We report the ionisation energy, minimum direct gap and electron affinity of 17 films that contain magnesium. All values were obtained from HSE06 calculations performed with the unnamed code. Structural relaxation preceded the present calculations and was carried out with PBE.

| crystal | crystal structure | film | ionisation energy (eV) | minimum direct gap (eV) | electron affinity (eV) |
|---|---|---|---|---|---|
| Mg2SnO4(100) | Pbam | 7.8 Å | 7.66 | 3.35 | 4.456 |
| MgWO4(010) | P2/c | 11.5 Å | 8.13 | 4.96 | 3.165 |
| MgSe(110) | rock salt | 7.8 Å | 5.70 | 2.16 | 3.535 |
| MgSnO3(11-20) | R-3 | 10.7 Å | 7.83 | 2.78 | 5.051 |
| Mg2TiSiO6(0001) | – | 9 Å, Si at the surface | 8.35 | 5.07 | 3.273 |
| MgTiO3(0001) | – | 9 Å, Ti at the surface | 5.16 | 3.69 | 1.531 |
| Mg3Zn4Cd2O9(010) | – | 15 Å, Cd at the surface | 6.03 | 2.30 | 3.756 |
| MgCd3O4(010) | Cm | 8.9 Å | 6.58 | 2.23 | 4.362 |
| Mg3Zn2O5(010) | Immm | 8.6 Å | 6.08 | 3.92 | 2.166 |
| Mg2TiSnO6(0001) | – | 9 Å, Sn at the surface | 6.63 | 3.59 | 3.037 |
| MgZn2O3(010) | Imm2 | 9.8 Å | 7.11 | 3.37 | 3.775 |
| MgO(110) | rock salt | 9.0 Å | 5.56 | 3.42 | 2.137 |
| Mg2TiGeO6(0001) | – | 9 Å, Ge at the surface | 8.31 | 5.12 | 3.226 |
| ScAlMgO4(11-20) | R3m | 8.2 Å | 6.64 | 5.04 | 1.598 |
| Mg2ZnO3(010) | Immm | 8.6 Å | 5.94 | 3.94 | 2.008 |
| MgZn3Se2S2(11-20) | P3m1 | 10.0 Å | 6.51 | 3.21 | 3.300 |
| MgZn3Cd2O6(100) | C2 | 15.2 Å | 6.60 | 2.22 | 4.384 |

Of all entries, Mg2TiGeO6(0001) shows the largest minimum direct gap, 5.12 eV, whereas the minimum direct gap of MgSe(110), 2.16 eV, is the smallest. The data indicate an inverse tendency: where the minimum direct gap is larger, the electron affinity is mostly smaller. This tendency is not without exceptions. Although Mg2TiGeO6(0001) has the larger minimum direct gap (5.12 eV against 3.69 eV for MgTiO3(0001)), its electron affinity of 3.226 eV is larger than that of MgTiO3(0001), 1.531 eV. The mean minimum direct gap is 2.25 eV for the 3 crystals that contain cadmium and 3.83 eV for all others.